This memo covers 12 crystals that contain yttrium. Their minimum direct gaps were calculated with VASP using r2SCAN, and the results are tabulated below. Structural relaxation was carried out separately, with PBE, prior to these calculations. Mean atomic masses are taken from the formulae rather than from the calculations.

| crystal | mean atomic mass (u) | minimum direct gap (eV) |
|---|---|---|
| NaYC2O6 (C2) | 23.2 | 5.31 |
| YAlSi2O7 (C2/m) | 25.8 | 5.49 |
| YSc2AlO6 (R3) | 30.2 | 4.99 |
| KYTi2O6 (Amm2) | 32.0 | 3.16 |
| YScO3 (R3c) | 36.4 | 5.13 |
| LaYO3 (Pnma) | 55.2 | 5.07 |
| YTaO4 (P2_1) | 55.6 | 3.78 |
| YTaO4 (I4_1md) | 55.6 | 3.99 |
| YInN2 (P4/nmm) | 57.9 | 1.25 |
| YInN2 (R-3m) | 57.9 | 2.19 |
| YIn4N5 (Immm) | 61.8 | 0.39 |
| YCd4SbO4 (P4/mmm) | 72.4 | 0.18 |

The data suggest that the mean atomic mass is generally lower for crystals with a larger minimum direct gap. This does not hold for every pair. YScO3 has the larger minimum direct gap (5.13 eV against 4.99 eV for YSc2AlO6), yet its mean atomic mass is higher: 36.4 u against 30.2 u. For minimum direct gap, the extremes are YAlSi2O7 at 5.49 eV and YCd4SbO4 at 0.18 eV, the former being the largest and the latter the smallest in the table. Averaged over the 3 crystals that contain indium, the minimum direct gap is 1.28 eV. For the others the mean is 4.12 eV.